**Defect formation energy and maximum shift of a host atom of zirconium interstitials**

In this exercise we look at 10 zirconium interstitials. Their defect formation energy and maximum shift of a host atom were calculated with MACE-MPA-0, using MACE, and are listed in the table.

| crystal | crystal structure | defect | defect formation energy (eV) | max. shift of a host atom (Å) |
|---|---|---|---|---|
| ZrTiPb2O6 | I4mm | Zr interstitial, cell of 31 atoms | 0.76 | 1.14 |
| ZrNbO4 | P-4m2 | Zr interstitial, cell of 25 atoms | 1.94 | 5.44 |
| Zr2HfTiO8 | I-4 | Zr interstitial, cell of 25 atoms | 2.03 | 0.59 |
| ZrTiSi4 | Amm2 | Zr interstitial, cell of 31 atoms | 3.64 | 4.00 |
| ZrHfO4 | I4_1/a | Zr interstitial, cell of 25 atoms | 4.35 | 0.47 |
| Zr3HfO8 | P-42m | Zr interstitial, cell of 25 atoms | 4.53 | 0.25 |
| ZrHf3O8 | Pmm2 | Zr interstitial, cell of 25 atoms | 4.91 | 0.44 |
| Ba2ZrSnO6 | P4/mmm | Zr interstitial, cell of 31 atoms | 4.99 | 1.00 |
| Zr4WC5 | R-3m | Zr interstitial, cell of 31 atoms | 5.30 | 1.50 |
| Zr3N2 | R-3c | Zr interstitial, cell of 31 atoms | 6.42 | 2.35 |

Of all the crystals listed, the Zr interstitial in Zr3N2 has the highest defect formation energy (6.42 eV) and the Zr interstitial in ZrTiPb2O6 the lowest (0.76 eV). The defect formation energy and the maximum shift of a host atom show no clear relation in this table. A mean defect formation energy of 2.14 eV is found for the 3 crystals that contain titanium, and one of 4.63 eV for the others.

The defects are neutral, and their energies are for atoms exchanged with the pure elements.